Minimum optical phonon frequency, lattice parameter a and formation energy in crystals of space group Fm-3m that contain fluorine

This entry collects minimum optical phonon frequency, lattice parameter a and formation energy for 6 crystals of space group Fm-3m that contain fluorine. None of the values is measured: I calculated all of them in the unnamed plane-wave code with PBE.

```json
[
  {"crystal": "Cs2CdMoF6", "min. optical phonon at Γ (cm⁻¹)": -71, "a (Å)": 10.0008, "formation energy (eV/atom)": -2.316},
  {"crystal": "Cs2ZnMoF6", "min. optical phonon at Γ (cm⁻¹)": -66, "a (Å)": 9.8581, "formation energy (eV/atom)": -2.292},
  {"crystal": "Cs3FeF6", "min. optical phonon at Γ (cm⁻¹)": -60, "a (Å)": 9.6312, "formation energy (eV/atom)": -2.583},
  {"crystal": "Cs2NaMoF6", "min. optical phonon at Γ (cm⁻¹)": 68, "a (Å)": 8.9993, "formation energy (eV/atom)": -2.637},
  {"crystal": "Cs2YAgF6", "min. optical phonon at Γ (cm⁻¹)": 17, "a (Å)": 9.3891, "formation energy (eV/atom)": -2.963},
  {"crystal": "Cs3AlF6", "min. optical phonon at Γ (cm⁻¹)": -41, "a (Å)": 9.4222, "formation energy (eV/atom)": -3.126}
]
```

I find no exception: the crystal ranked first by lattice parameter a is last by minimum optical phonon frequency, and so on down the list. The minimum optical phonon frequency ranges from −71 cm⁻¹ for Cs2CdMoF6 to 68 cm⁻¹ for Cs2NaMoF6. The phonon frequencies below follow the usual convention: an imaginary frequency is printed as a negative number. A single negative value is enough to show that this form of the structure is not stable.